The following entries cover 8 sheets that contain sulfur. Their energy above the bulk and layer spacing are calculated values, obtained with SevenNet-0+D3(BJ) in SevenNet.

| crystal | form | energy above the bulk (J/m²) | layer spacing (Å) |
|---|---|---|---|
| Bi2S3 | 2 layers | 0.708 | 5.682 |
| HfSeS | 3 layers | 0.456 | 5.849 |
| PtS2 | 2 layers | 0.629 | 4.706 |
| Hf4Se3S5 | 3 layers | 0.437 | 5.851 |
| GaTlSeS | 4 layers | 0.432 | 7.838 |
| MoS2 | 2 layers | 0.502 | 5.861 |
| GaInS2 | 3 layers | 0.292 | 7.946 |
| HgSO4 | 2 layers | 0.656 | 4.843 |

In this table the largest layer spacing belongs to GaInS2 (7.946 Å) and the smallest to PtS2 (4.706 Å). Crystals with a higher energy above the bulk tend to have a smaller layer spacing, although the relation is not strict. The tendency does not hold for Bi2S3 and PtS2. With an energy above the bulk of 0.708 J/m², Bi2S3 exceeds PtS2 (0.629 J/m²), while its layer spacing of 5.682 Å is larger than the 4.706 Å of PtS2. With an energy above the bulk of 0.437 J/m², Hf4Se3S5 nearly matches GaTlSeS (0.432 J/m²). Its layer spacing of 5.851 Å, however, is clearly different from the 7.838 Å of GaTlSeS.